## A table of band gap, mean nearest-neighbour distance and formation energy for crystals that contain scandium

For 13 crystals that contain scandium, the band gap, mean nearest-neighbour distance and formation energy were calculated with PBEsol in SIESTA 5.4.2, and the results are collected below.

```
crystal       structure  band gap (eV)  mean nearest-neighbour distance (Å)  formation energy (eV/atom)
Sc2GeTe4          I-4m2           0.15                               2.8832                       -0.84
ScMn3S4            R-3m           0.00                               2.5295                       -1.04
Lu2ScGaS6         P-6m2           0.57                               2.4964                       -1.61
ScAl4Ga2InP8         Pm           1.04                               2.3925                       -0.50
YSc2AlN4           P2/m           0.16                               2.2163                       -1.91
ScGaN2           P4/mmm           0.00                               2.1859                       -1.26
ScB4As5             R3m           0.00                               2.1377                       -0.06
MgSc4CdO8         F-43m           3.54                               2.0897                       -3.24
Sc2O3              R-3c           4.17                               2.0563                       -3.74
ScAl2GaN4          P4mm           0.66                               2.0257                       -1.38
ScHF2            P4/mmm           2.86                               1.9711                       -2.82
LuMgScO4           I4mm           2.64                               1.9305                       -3.06
ScGaO3             C2/m           3.33                               1.8984                       -2.84
```

The band gap and the formation energy largely run against each other: a larger band gap usually comes with a lower formation energy. ScAl4Ga2InP8 and YSc2AlN4 provide a counterexample. The band gap of ScAl4Ga2InP8 is larger (1.04 eV against 0.16 eV), but the formation energy of ScAl4Ga2InP8 is higher (-0.50 eV/atom against -1.91 eV/atom). The comparison of Sc2GeTe4 and ScGaN2 gives one more exception, because Sc2GeTe4 has the larger band gap (0.15 eV against 0.00 eV) and still a formation energy that is higher, namely -0.84 eV/atom for Sc2GeTe4 compared with -1.26 eV/atom for ScGaN2. The 4 crystals that contain oxygen have a mean band gap of 3.42 eV, against 0.60 eV for the others.